The degree of spin polarisation near the Fermi level and density of states near the Fermi level of crystals that contain iron

The table below gives the degree of spin polarisation near the Fermi level and density of states near the Fermi level of 15 crystals that contain iron, calculated with rSCAN in VASP. The structures used here had already been relaxed with another method, PBEsol. Unlike the other columns, the mean atomic mass needs no calculation, since the formula alone fixes it.

```
crystal	degree of spin polarisation (%)	mean atomic mass (u)	DOS within 0.2 eV of the Fermi level (states/eV per atom)
TiFeO3 (R3c)	100	30.34	0.142
FeCo (CsCl type)	34	57.39	0.388
YFe5 (P6/mmm)	38	61.36	0.669
Fe2Ni2Ru (I4mm)	37	66.03	0.790
HfFeNO (R3m)	100	66.09	0.448
RbSrFe4As4 (C2/m)	3	69.62	0.571
FeCuBr4 (Cmmm)	24	73.17	0.503
CsSrFe4As4 (C2/m)	3	74.36	0.588
FeCoPd2 (Heusler)	90	81.90	1.645
Mn2FePt (F-43m)	64	90.20	0.760
FePd2Rh (Heusler)	26	92.90	1.224
MnFePd6 (P4/mmm)	35	93.66	0.629
SrFePt (Imma)	54	112.85	0.551
LiFePt2 (P4/mmm)	53	113.24	0.596
FeCuPt2 (P4/mmm)	56	127.39	0.626
```

Sorting the table by density of states near the Fermi level does not put the degree of spin polarisation near the Fermi level in any recognisable order.